**Maximum shift of a host atom and outward shift of the neighbours of copper vacancies**

For 13 copper vacancies, the maximum shift of a host atom and outward shift of the neighbours given below were obtained from EAM calculations carried out in LAMMPS.

```
crystal	crystal structure	defect	max. shift of a host atom (Å)	mean outward shift of neighbours (Å)
AlCu	C2/m	Cu vacancy (site 2 of 3), cell of 29 atoms	0.244	-0.044
Cu3Ag	Cu3Au type	Cu vacancy, cell of 31 atoms	0.162	-0.011
AlCuAg	P3m1	Cu vacancy, cell of 26 atoms	0.093	-0.009
NiCu2	Immm	Cu vacancy, cell of 26 atoms	0.089	-0.032
AlCu3	P2_1/m	Cu vacancy (next to 5 Al and 7 Cu), cell of 31 atoms	0.073	-0.016
CuPt	R-3m	Cu vacancy, cell of 31 atoms	0.067	-0.041
Al3Cu	C2/m	Cu vacancy, cell of 47 atoms	0.061	-0.013
Al3Cu2	Immm	Cu vacancy, cell of 34 atoms	0.057	-0.018
Al7Cu	Pmmm	Cu vacancy, cell of 31 atoms	0.056	-0.013
CoCu	R-3m	Cu vacancy, cell of 31 atoms	0.053	-0.042
NiCu	R-3m	Cu vacancy, cell of 31 atoms	0.050	-0.040
Ni2Cu	CdI2 type	Cu vacancy, cell of 26 atoms	0.043	-0.036
Al4Cu	Immm	Cu vacancy, cell of 34 atoms	0.032	-0.009
```

With 0.244 Å, the Cu vacancy in AlCu has the largest maximum shift of a host atom of all entries, whereas the maximum shift of a host atom of the Cu vacancy in Al4Cu, 0.032 Å, is the smallest. Neither a rising nor a falling trend of the maximum shift of a host atom with the outward shift of the neighbours can be identified in these data.